**Table of minimum optical phonon frequency and transverse speed of sound for crystals of space group P-4m2 that contain arsenic**

In the unnamed code, we ran PBEsol calculations on 14 crystals of space group P-4m2 that contain arsenic. The table holds the resulting minimum optical phonon frequency and transverse speed of sound.

```
crystal	min. optical phonon at Γ (cm⁻¹)	transverse speed of sound (km/s)
ZrTiCo2As2	142.0	3.53
Ga3AlAs4	65.7	2.94
Al3CuAs2Se2	55.9	2.80
LiAl3As2Se2	60.7	2.63
Ga2SbAs	59.2	2.55
Ga3CuAs2Se2	55.3	2.53
In3AsP2	41.1	2.44
GaInAs2	57.7	2.43
Al3AgAs2Se2	35.7	2.42
LiGa3As2Se2	53.2	2.32
GaIn3Sb2As2	27.2	2.01
GaIn3As2N2	26.9	2.00
In3AgAs2Se2	29.9	1.83
Sc3AgAs2Se2	18.2	1.22
```

If you compare the minimum optical phonon frequency and the transverse speed of sound column, you will see that a higher minimum optical phonon frequency mostly goes with a higher transverse speed of sound. Not every pair fits. Take Ga2SbAs (minimum optical phonon frequency 59.2 cm⁻¹, transverse speed of sound 2.55 km/s) and Al3CuAs2Se2 (minimum optical phonon frequency 55.9 cm⁻¹, transverse speed of sound 2.80 km/s): Ga2SbAs has the higher minimum optical phonon frequency, yet its transverse speed of sound is lower. With 142.0 cm⁻¹, the minimum optical phonon frequency of ZrTiCo2As2 is the highest in this table. The minimum optical phonon frequency of Sc3AgAs2Se2, 18.2 cm⁻¹, is the lowest.